Table of linear thermal expansion coefficient at 300 K, entropy at 298 K, Grüneisen parameter and transverse speed of sound for crystals that contain palladium

For 17 crystals that contain palladium, the linear thermal expansion coefficient at 300 K, entropy at 298 K, Grüneisen parameter and transverse speed of sound were calculated with PET-OMAD-S using UPET. The results are collected in the following table.

```
crystal	structure	linear thermal expansion at 300 K (×10⁻⁶/K)	entropy at 298 K (J/(K·mol of atoms))	Grüneisen parameter at 300 K	transverse speed of sound (km/s)
PdSi	P2_13	15	32.7	2.8	2.094
PdRu3	Cu3Au type	9	31.8	2.7	3.670
AuPdSn	I4/mmm	17	45.2	2.6	1.540
ScGaPd2	Heusler	16	39.1	2.6	1.764
TaPd	P4/mmm	11	37.3	2.5	2.451
NbPd2	Immm	11	33.9	2.5	2.718
Cu6AuPd	Fm-3m	15	34.5	2.4	2.208
MgPdBi	half-Heusler	17	39.9	2.1	1.695
LiIn2Pd	Heusler	20	37.9	2.1	1.769
CuPdSb2	P-3m1	14	41.5	2.0	1.835
SrPd5	P6/mmm	12	38.4	2.0	2.393
BaPd5	P6/mmm	12	40.3	1.9	2.172
LiMgPdSn	F-43m	18	32.3	1.8	2.323
YPdBi	half-Heusler	12	40.9	1.8	2.112
CaPd5	P6/mmm	10	36.9	1.8	2.572
Pd2PtTe6	R-3	13	41.6	1.8	1.839
CoPdO2	R-3m	6	16.2	1.3	3.256
```

The data suggest an inverse link between entropy at 298 K and transverse speed of sound, in the sense that a lower transverse speed of sound is mostly found together with a higher entropy at 298 K. A counterexample is provided by SrPd5 and PdSi. The former has the higher entropy at 298 K, 38.4 J/(K·mol of atoms) as opposed to 32.7 J/(K·mol of atoms), but the higher transverse speed of sound, 2.393 km/s as opposed to 2.094 km/s. With an entropy at 298 K of 31.8 J/(K·mol of atoms), PdRu3 is nearly matched by LiMgPdSn (32.3 J/(K·mol of atoms)) in this respect, yet the transverse speed of sound differs markedly, being 3.670 km/s for PdRu3 and 2.323 km/s for LiMgPdSn.